Bromine-doped crystals, change in volume per atom, distance to the site's neighbours and substitution energy

Below are change in volume per atom, distance to the site's neighbours and substitution energy of 6 bromine-doped crystals, calculated with r2SCAN+D4 using the unnamed plane-wave code.

| crystal | crystal structure | defect | change in volume (%) | mean distance to neighbours (Å) | substitution energy (eV) |
|---|---|---|---|---|---|
| Bi2Te2S | R-3m | Br-doped, cell of 35 atoms | 0.4 | 3.10 | -0.23 |
| Ag3AsS4 | Pmn2_1 | Br-doped, cell of 32 atoms | 1.9 | 2.78 | -0.06 |
| Na3ClO | Pm-3m | Br-doped, cell of 40 atoms | 0.6 | 3.18 | 0.25 |
| Zn2In2S5 | R3m | Br-doped, cell of 36 atoms | 2.5 | 2.42 | 0.75 |
| Ga2CuAsSe2 | I-4m2 | Br-doped, cell of 30 atoms | 2.0 | 2.66 | 1.12 |
| GaN | zinc blende | Br-doped, cell of 32 atoms | 6.4 | 2.55 | 5.84 |

At 5.84 eV, the substitution energy of Br-doped GaN is the highest here. The substitution energy of Br-doped Bi2Te2S, -0.23 eV, is the lowest. A larger change in volume per atom usually goes with a higher substitution energy. Br-doped Ag3AsS4 and Br-doped Na3ClO go against this: Br-doped Ag3AsS4 has the larger change in volume per atom (1.9 % vs 0.6 %), yet its substitution energy is lower (-0.06 eV vs 0.25 eV). Split the table: the 3 crystals that contain sulfur average 0.15 eV in substitution energy, the others 2.40 eV. The defects are neutral, and their energies are for atoms exchanged with the pure elements.